Table of elastic constant C11, elastic constant C33 and mean nearest-neighbour distance for crystals of space group P4/mmm that contain oxygen

Each row of the table corresponds to one of 11 crystals of space group P4/mmm that contain oxygen and gives its elastic constant C11, elastic constant C33 and mean nearest-neighbour distance. The values were calculated with MACE-MPA-0 using MACE.

```
crystal    C11 (GPa)  C33 (GPa)  mean nearest-neighbour distance (Å)
Ti2MnPbO6        264        286                                 2.11
InPbO2           101        130                                 2.56
KScTi2O6         288        401                                 2.07
InAgO             95        144                                 2.31
Ca2NbAlO6        358        294                                 2.06
CaTi2SnO6        319        333                                 2.11
Ca2Co2O5         125        137                                 2.06
WMoO6            519        519                                 1.93
BaSiSO2          124        192                                 2.25
LaTi2CuO6        332        327                                 2.10
RbLaHf2O6        304        346                                 2.23
```

Looking at the elastic constant C11 and the elastic constant C33 side by side, the two tend to increase together: a higher elastic constant C11 mostly comes with a higher elastic constant C33. An example that runs the other way is Ca2NbAlO6, whose elastic constant C11 of 358 GPa is higher than the 288 GPa of KScTi2O6, while its elastic constant C33, 294 GPa, is lower than the 401 GPa found for KScTi2O6. The crystals LaTi2CuO6 and RbLaHf2O6 likewise depart from the tendency. Although LaTi2CuO6 has the higher elastic constant C11 of the two, 332 GPa against 304 GPa for RbLaHf2O6, it shows the lower elastic constant C33, 327 GPa against 346 GPa. The elastic constant C11 ranges from 95 GPa for InAgO up to 519 GPa for WMoO6.